The density, volume per atom, density of states near the Fermi level and formation energy given here for 9 crystals that contain niobium are results of r2SCAN calculations run in VASP 6.6.1.

| crystal | density (g/cm³) | volume per atom (Å³) | DOS within 0.2 eV of the Fermi level (states/eV per atom) | formation energy (eV/atom) |
|---|---|---|---|---|
| NbAl (P4/mmm) | 5.97 | 16.68 | 0.5 | −0.346 |
| ZrTiNbN3 (I4mm) | 6.96 | 10.90 | 0.4 | −1.681 |
| NbAl6W2 (C222) | 7.34 | 15.65 | 0.7 | −0.070 |
| TaNbMo2P4 (Pmm2) | 8.08 | 15.14 | 0.4 | −0.873 |
| NbSnPb2O6 (P4mm) | 8.27 | 14.50 | 0.1 | −1.902 |
| NbW2Si4Ge2 (C2/m) | 9.26 | 14.32 | 0.3 | −0.222 |
| ZrHfTaNb2N5 (Imm2) | 10.52 | 11.15 | 0.4 | −1.477 |
| Nb5W3 (Cmm2) | 12.33 | 17.10 | 0.9 | −0.025 |
| HfTa2NbC4 (Pmm2) | 12.35 | 11.45 | 0.3 | −0.852 |

Most crystals with a larger volume per atom also show a higher formation energy. TaNbMo2P4 has a larger volume per atom than NbW2Si4Ge2, 15.14 Å³ against 14.32 Å³. Its formation energy is nevertheless lower, −0.873 eV/atom against −0.222 eV/atom.